Maximum atomic spin moment and formation energy of crystals of space group P2_1/c that contain fluorine

The table lists 14 crystals of space group P2_1/c that contain fluorine with their maximum atomic spin moment and formation energy. We calculate all values with PBE+U in VASP.

```
crystal     max. spin moment of an atom (μB)  formation energy (eV/atom)
Na3CrF6                                 2.91                       -3.08
Na2LiFeF6                               4.42                       -2.95
LiCrF5                                  2.01                       -2.86
CsLiCoF4                                2.75                       -2.77
MnZn2CrF10                              3.85                       -2.75
LiMn3O2F6                               4.00                       -2.65
LiCrAg2F6                               2.92                       -2.36
InCoF4                                  2.78                       -2.34
VSbO3F                                  1.07                       -2.34
Na2NiAgF6                               1.79                       -2.33
MnHgF5                                  3.84                       -2.29
NiRh2F8                                 1.84                       -1.81
MnSeO3F                                 3.90                       -1.81
MnCuO2F2                                3.42                       -1.74
```

At the top of the formation energy scale stands MnCuO2F2, with -1.74 eV/atom. At the bottom stands Na3CrF6, with -3.08 eV/atom. In this table the formation energy and the maximum atomic spin moment show no clear relation.

Group the crystals. Those that contain chromium (4 of them) average -2.76 eV/atom in formation energy. The remaining ones average -2.30 eV/atom. Compare Na2NiAgF6 with MnHgF5. The formation energy is almost equal (-2.33 eV/atom and -2.29 eV/atom). The maximum atomic spin moment is not (1.79 μB and 3.84 μB).